## Calculated volume per atom, density and band gap of crystals of two elements

Calculations with PBEsol+D3(BJ) in the unnamed code provided the volume per atom, density and band gap of the 11 crystals of two elements in the table. Unlike the other columns, the mean atomic mass was derived from the formula.

```
crystal    structure  volume per atom (Å³)  mean atomic mass (u)  density (g/cm³)  band gap (eV)
HgS      zinc blende                24.627                   116             7.84          0.000
Ti2O3           R-3c                 9.987                    29             4.78          0.000
LuAl2    cubic Laves                18.129                    76             6.99          0.000
HgTe     zinc blende                33.227                   164             8.20          0.000
CaAl2    cubic Laves                20.018                    31             2.60          0.000
SiGe     zinc blende                20.752                    50             4.03          0.424
WS2              R3m                16.416                    83             8.36          0.664
BP       zinc blende                11.303                    21             3.07          1.085
TiO2        I4_1/amd                11.139                    27             3.97          2.083
Al2O3            R3m                 8.963                    20             3.78          4.195
Al2O3           C2/m                 9.276                    20             3.65          4.679
```

Among the listed crystals, the volume per atom is largest for HgTe (33.227 Å³) and smallest for Al2O3 (R3m) (8.963 Å³). With some exceptions, the crystals with a higher mean atomic mass are also those with a larger volume per atom. Compared with BP, Ti2O3 has a higher mean atomic mass (29 u against 21 u) and nevertheless a smaller volume per atom (9.987 Å³ against 11.303 Å³). The mean volume per atom is 9.841 Å³ over the 4 entries that contain oxygen and 20.639 Å³ over all other entries.

The band gaps obtained with PBEsol+D3(BJ) tend to fall below the measured ones.